The table below lists the transverse speed of sound, elastic constant C44, mean nearest-neighbour distance and Young's modulus of 9 crystals of space group Pa-3, calculated with MACE-MPA-0 in MACE.

```
crystal  transverse speed of sound (km/s)  C44 (GPa)  mean nearest-neighbour distance (Å)  Young's modulus (GPa)
PtP2                                3.462      82.17                                2.269                  268.3
SnP2                                2.773      32.37                                2.327                   89.0
AlP                                 4.052      41.00                                2.328                  105.4
AlAs                                2.985      37.04                                2.452                   87.5
PtAs2                               2.622      60.95                                2.471                  183.3
PdSe2                               1.856      25.67                                2.497                   66.9
PtSe2                               1.801      27.74                                2.569                   85.4
AlSb                                2.262      22.71                                2.680                   59.2
PtSb2                               2.133      40.14                                2.716                  120.9
```

- Among the entries, PtSb2 has the largest mean nearest-neighbour distance, at 2.716 Å, and PtP2 has the smallest mean nearest-neighbour distance, at 2.269 Å.
- In general, the mean nearest-neighbour distance is smaller where the transverse speed of sound is higher.
- A counterexample is provided by AlSb and PdSe2. The former has the higher transverse speed of sound, 2.262 km/s as opposed to 1.856 km/s, but the larger mean nearest-neighbour distance, 2.680 Å as opposed to 2.497 Å.
- Descending one group of the periodic table in the series PtP2 2.269 Å, PtAs2 2.471 Å, PtSb2 2.716 Å, the mean nearest-neighbour distance increases at every step.